This table covers 16 point defects in crystals that contain niobium. Its columns show the substitution energy and distance to the site's neighbours. Each value is the result of a calculation with r2SCAN+D3(BJ), done in VASP 6.6.1.

```
crystal    crystal structure                      defect  substitution energy (eV)  mean distance to neighbours (Å)
TaNbW2Se8               Pmm2  Bi-doped, cell of 24 atoms                       2.1                            3.003
NbTe2                   C2/m  Ta-doped, cell of 27 atoms                       0.4                            2.833
NbW3Se6S2               P3m1  Te-doped, cell of 36 atoms                       0.9                            2.705
NbMoSe3S                P3m1  Cl-doped, cell of 36 atoms                      −0.7                            2.545
NbMoSe4                P-6m2   W-doped, cell of 24 atoms                       0.4                            2.540
Nb2CS2                  R-3m   P-doped, cell of 35 atoms                       1.8                            2.510
NbWSe3S                 P3m1   V-doped, cell of 24 atoms                      −0.3                            2.496
NbW2MoSe8               Pmm2  Cl-doped, cell of 24 atoms                       0.4                            2.489
NbMoSe2S2               P3m1   W-doped, cell of 24 atoms                       0.3                            2.478
HfNbS4                 P-3m1  Ta-doped, cell of 24 atoms                       2.0                            2.460
NbReW2S8                Pmm2  Ta-doped, cell of 24 atoms                      −0.8                            2.444
NbSe2               P6_3/mmc   S-doped, cell of 24 atoms                      −0.6                            2.444
NbMo3S8                 Pmm2  Al-doped, cell of 24 atoms                       3.1                            2.417
NbMo3Se8               P-6m2   P-doped, cell of 36 atoms                       1.4                            2.398
NbWS4                  P-6m2  Re-doped, cell of 24 atoms                       0.6                            2.396
NbWSe2S2               P-6m2   F-doped, cell of 24 atoms                      −2.2                            2.291
```

The distance to the site's neighbours ranges from 2.291 Å for F-doped NbWSe2S2 up to 3.003 Å for Bi-doped TaNbW2Se8. The substitution energy and the distance to the site's neighbours show no clear link in this table.